The table lists the calculated band gaps of 14 crystals of four elements, obtained with PBE in PySCF. Structural relaxation was carried out beforehand with r2SCAN. Mean atomic masses are obtained from the formulas alone and are not results of the calculations.

```
crystal,band gap (eV),mean atomic mass (u)
CdPb2Te2Se (I4mm),0.00,143.50
AlBPN (Pmm2),0.00,20.69
AlAsPN (Pmm2),0.00,36.72
HgPb2Te2Se (I4mm),0.00,158.19
HfNbCN (P3m1),0.00,74.35
AlIn2SbAs2 (P3m1),0.00,88.04
Pb4TeSe2S (I4/mmm),0.23,143.30
Al8Sb3As3P2 (P3m1),0.24,54.24
SnPb2Te2Se (Cm),0.42,144.55
Cd8Te6SeS (Pmm2),0.46,110.99
HfSnSO2 (P4/mmm),0.75,72.25
KTi2BiO6 (Fm-3m),1.30,43.98
CsKSn4Cl10 (I422),2.94,62.58
LaYSc2O6 (P-3m1),3.23,41.37
```

Averaged over the 3 crystals that contain oxygen, the band gap is 1.76 eV. The remaining crystals average 0.39 eV. In this set, the band gap does not follow the mean atomic mass in any clear way.

With PBE, band gaps usually come out smaller than in measurements.